The following table contains calculated volume per atom, band gap and formation energy for 12 crystals that contain oxygen. The calculations used PBE+D3(BJ) as implemented in SIESTA 5.4.2.

```
crystal     structure  volume per atom (Å³)  band gap (eV)  formation energy (eV/atom)
Li2Bi2SO3        Imm2                19.145          1.435                       −1.23
MgSnO3            R32                11.652          1.984                       −2.14
Cs4Ag3AuO4       Fmm2                26.992          1.478                       −0.88
Ag2Bi2SO3        Imm2                18.292          0.324                       −0.59
AlGaO3            R32                 9.319          3.805                       −2.48
Mg2SnH2O5        Imm2                14.069          2.220                       −1.75
Cs2AgAuO2        Fmmm                26.957          1.469                       −0.89
CdSnO3           Pnma                12.594          0.612                       −1.56
MgGeO3            R32                 9.969          2.586                       −2.14
Cd4SO3          P-43m                18.557          0.000                       −0.93
Sr2InSbO6      P4/mmm                14.245          0.000                       −2.09
RbAlO2         Pna2_1                15.761          3.870                       −2.63
```

Ag2Bi2SO3 has the highest formation energy in the table, −0.59 eV/atom. The lowest value, −2.63 eV/atom, belongs to RbAlO2. The volume per atom and the formation energy tend to increase together across the table.

RbAlO2 and CdSnO3 are one exception. RbAlO2 has the larger volume per atom of the two, 15.761 Å³ compared with 12.594 Å³, while its formation energy, −2.63 eV/atom, is lower than that of CdSnO3, −1.56 eV/atom. Another exception concerns Li2Bi2SO3 and Ag2Bi2SO3. The volume per atom of Li2Bi2SO3, 19.145 Å³, is larger than that of Ag2Bi2SO3, 18.292 Å³, yet the formation energy of Li2Bi2SO3, −1.23 eV/atom, is lower than that of Ag2Bi2SO3, −0.59 eV/atom.